# How point defects in crystals that contain oxygen compare in maximum atomic spin moment and maximum gap near the Fermi level

This table gathers 6 point defects in crystals that contain oxygen and gives the maximum atomic spin moment and maximum gap near the Fermi level of each, as PBE predicts them in ABINIT.

```json
[
  {"crystal": "MgCdSn2O6", "crystal structure": "R3", "defect": "V-doped, cell of 40 atoms", "max. spin moment of an atom (μB)": 0.8, "max. gap near the Fermi level (eV)": 1.8},
  {"crystal": "GaInO3", "crystal structure": "R-3", "defect": "In vacancy, cell of 39 atoms", "max. spin moment of an atom (μB)": 0.4, "max. gap near the Fermi level (eV)": 1.5},
  {"crystal": "TiSiO4", "crystal structure": "C2", "defect": "6.25% N, +0.5% biaxial strain in the (110) plane", "max. spin moment of an atom (μB)": 0.4, "max. gap near the Fermi level (eV)": 2.6},
  {"crystal": "ZrHfO4", "crystal structure": "P2_1/m", "defect": "Li interstitial, cell of 25 atoms", "max. spin moment of an atom (μB)": 0.2, "max. gap near the Fermi level (eV)": 3.8},
  {"crystal": "NaLiCl2O8", "crystal structure": "Amm2", "defect": "Te-doped, cell of 24 atoms", "max. spin moment of an atom (μB)": 0.2, "max. gap near the Fermi level (eV)": 3.2},
  {"crystal": "ZnSnO3", "crystal structure": "R-3", "defect": "In-doped, cell of 40 atoms", "max. spin moment of an atom (μB)": 0.1, "max. gap near the Fermi level (eV)": 1.2}
]
```

The largest maximum gap near the Fermi level belongs to the Li interstitial in ZrHfO4 (3.8 eV) and the smallest to In-doped ZnSnO3 (1.2 eV). The maximum gaps near the Fermi level scatter without a clear trend when we order the crystals by maximum atomic spin moment.